What you see in the table are the basal-plane phonon-limited hole mobility at 300 K, c-axis phonon-limited electron mobility at 300 K and Poisson's ratio of 11 crystals of space group R3m, calculated with PBEsol using Quantum ESPRESSO 7.5. For the mobility, the bands were fitted to HSE06 in VASP, and the electron–phonon couplings come from a GGA in Quantum ESPRESSO.

| crystal | basal-plane phonon-limited hole mobility at 300 K (cm²/(V s)) | c-axis phonon-limited electron mobility at 300 K (cm²/(V s)) | Poisson's ratio |
|---|---|---|---|
| GaAlAs2 | 247.2 | 2961.5 | 0.2557 |
| ZnSiN2 | 70.4 | 498.3 | 0.2866 |
| BeCdSeS | 75.1 | 472.4 | 0.3181 |
| AlBAs2 | 856.8 | 449.7 | 0.2290 |
| MgCdSeS | 22.2 | 288.1 | 0.3639 |
| InBSbP | 1174.0 | 329.3 | 0.2486 |
| ZnBeSe2 | 186.5 | 203.2 | 0.2772 |
| YScIn2N4 | 133.3 | 170.3 | 0.2550 |
| CdZnS2 | 44.7 | 430.8 | 0.3451 |
| ScAl2InN4 | 41.9 | 120.5 | 0.2380 |
| BeHgS2 | 29.1 | 401.4 | 0.3203 |

If you sort by basal-plane phonon-limited hole mobility at 300 K, the Poisson's ratio tends to drop as you go along. It is a tendency, not a strict rule. ZnBeSe2 and ScAl2InN4 go against the trend. ZnBeSe2 has the higher basal-plane phonon-limited hole mobility at 300 K of the two (186.5 cm²/(V s) versus 41.9 cm²/(V s)), but its Poisson's ratio of 0.2772 is higher than the 0.2380 we get for ScAl2InN4. The Poisson's ratio is highest for MgCdSeS (0.3639) and lowest for AlBAs2 (0.2290).